Formation energy, density and volume per atom of crystals of space group P3m1 that contain sulfur

For 7 crystals of space group P3m1 that contain sulfur I calculated the formation energy, density and volume per atom with PBE+D3(BJ), using VASP. The results are in the table below. Mean atomic masses are not from the calculations but from the formulas.

| crystal | formation energy (eV/atom) | density (g/cm³) | mean atomic mass (u) | volume per atom (Å³) |
|---|---|---|---|---|
| TaMo3Se2S6 | −0.95 | 6.22 | 68.26 | 18.229 |
| HfTiMo2Te4S4 | −0.77 | 6.71 | 88.07 | 21.805 |
| Pt2SeS3 | −0.41 | 8.18 | 94.22 | 19.127 |
| CdHgSeS | −0.37 | 6.44 | 106.01 | 27.329 |
| ReMoTe2S2 | −0.34 | 8.32 | 100.25 | 20.015 |
| Ga4Tl4Se5S3 | −0.33 | 6.26 | 99.22 | 26.305 |
| Re2Se3S | −0.17 | 9.65 | 106.90 | 18.395 |

Where the formation energy is higher, the mean atomic mass is usually higher too. One case against the trend: for Ga4Tl4Se5S3 the formation energy is −0.33 eV/atom and the mean atomic mass is 99.22 u, for CdHgSeS the formation energy is −0.37 eV/atom and the mean atomic mass is 106.01 u. The higher formation energy here comes with the lower mean atomic mass.